Calculated volume per atom and density for a set of crystals that contain tantalum

Below are 6 crystals that contain tantalum with their volume per atom and density. The values were calculated with AM05, using VASP. The mean atomic mass in the table is not a calculated result. It follows from the formula.

```
crystal     structure  volume per atom (Å³)  mean atomic mass (u)  density (g/cm³)
Li2TaNbO6          R3                10.710                    38            5.949
TaNb2N3           R32                10.726                    68           10.547
TaNb2CN2         Amm2                10.903                    68           10.326
HfTaGaCo3       P-6m2                13.108                   101           12.794
HfTi2TaSi4       Pmmm                15.105                    71            7.798
TaPtSi2        P4/mmm                14.271                   108           12.572
```

The volume per atom ranges from 10.710 Å³ for Li2TaNbO6 to 15.105 Å³ for HfTi2TaSi4. As a tendency, a larger volume per atom goes with a higher mean atomic mass. HfTi2TaSi4 and HfTaGaCo3 go against this. The volume per atom of HfTi2TaSi4 is larger (15.105 Å³ against 13.108 Å³), but its mean atomic mass is lower (71 u against 101 u).